## Change in volume per atom and distance to the site's neighbours, computed for point defects in crystals that contain nitrogen

This table contains 11 point defects in crystals that contain nitrogen with their change in volume per atom and distance to the site's neighbours, calculated with PET-OMat-S in UPET 0.3.1.

| crystal | crystal structure | defect | change in volume (%) | mean distance to neighbours (Å) |
|---|---|---|---|---|
| Nb2CN | Imm2 | 12.5% S | 2.6 | 2.394 |
| MgSiN2 | R-3m | In-doped, cell of 28 atoms | 2.5 | 2.227 |
| Mg3BN3 | P6_3/mmc | 16.7% Ge | 2.1 | 1.791 |
| Mg4TiN4 | P-43m | 6.25% C | 1.1 | 2.235 |
| AlN | zinc blende | 12.5% Ge | 0.9 | 1.932 |
| Al2GaN3 | P6_3mc | 5.56% C | 0.9 | 1.944 |
| Sc5In3N8 | Cm | Cd-doped, cell of 32 atoms | 0.3 | 2.397 |
| Zr4NbN5 | C2/m | 10% O | 0.3 | 2.386 |
| Al2InN3 | Cmc2_1 | Sn-doped, cell of 24 atoms | 0.1 | 2.111 |
| SrSnN2 | P4/nmm | Nb-doped, cell of 32 atoms | −0.4 | 2.076 |
| Hf5SiN8 | F-43m | 10% Al | −2.0 | 2.148 |

The largest value of change in volume per atom belongs to Nb2CN with 12.5% S (2.6 %), the smallest to Hf5SiN8 with 10% Al (−2.0 %). The values of change in volume per atom give no clear indication of distance to the site's neighbours here. For the 3 entries that contain magnesium, the mean change in volume per atom is 1.9 %. It is 0.3 % for all other entries.